Point defects in crystals that contain niobium: gap between filled and empty levels and maximum atomic spin moment

For 6 point defects in crystals that contain niobium, we calculated the gap between filled and empty levels and maximum atomic spin moment with r2SCAN+rVV10, using VASP. The results are collected in the table that follows. The atomic positions and cell shapes come from an earlier relaxation with r2SCAN, a different method from the one used for the values themselves.

```json
[
  {"crystal": "Nb2O5", "crystal structure": "Pbam", "defect": "F interstitial, cell of 29 atoms", "gap between filled and empty levels (eV)": 1.76, "max. spin moment of an atom (μB)": 0.7},
  {"crystal": "LiNbO3", "crystal structure": "R3c", "defect": "Zn-doped, cell of 40 atoms", "gap between filled and empty levels (eV)": 0.69, "max. spin moment of an atom (μB)": 0.7},
  {"crystal": "YNbO4", "crystal structure": "C2/c", "defect": "12.5% N", "gap between filled and empty levels (eV)": 1.12, "max. spin moment of an atom (μB)": 0.5},
  {"crystal": "Ta2NbVO10", "crystal structure": "Pm", "defect": "10% N", "gap between filled and empty levels (eV)": 0.00, "max. spin moment of an atom (μB)": 0.5},
  {"crystal": "Nb4Ag2O11", "crystal structure": "R3c", "defect": "N-doped, cell of 34 atoms", "gap between filled and empty levels (eV)": 0.59, "max. spin moment of an atom (μB)": 0.3},
  {"crystal": "K3NbO8", "crystal structure": "I-42m", "defect": "K vacancy (12-fold site), cell of 23 atoms", "gap between filled and empty levels (eV)": 0.00, "max. spin moment of an atom (μB)": 0.1}
]
```

The gap between filled and empty levels and the maximum atomic spin moment are broadly linked, in that crystals with a larger gap between filled and empty levels mostly show a larger maximum atomic spin moment. One exception is N-doped Nb4Ag2O11. Its gap between filled and empty levels of 0.59 eV is larger than the 0.00 eV of Ta2NbVO10 with 10% N, but its maximum atomic spin moment, at 0.3 μB, is smaller than that of Ta2NbVO10 with 10% N, at 0.5 μB.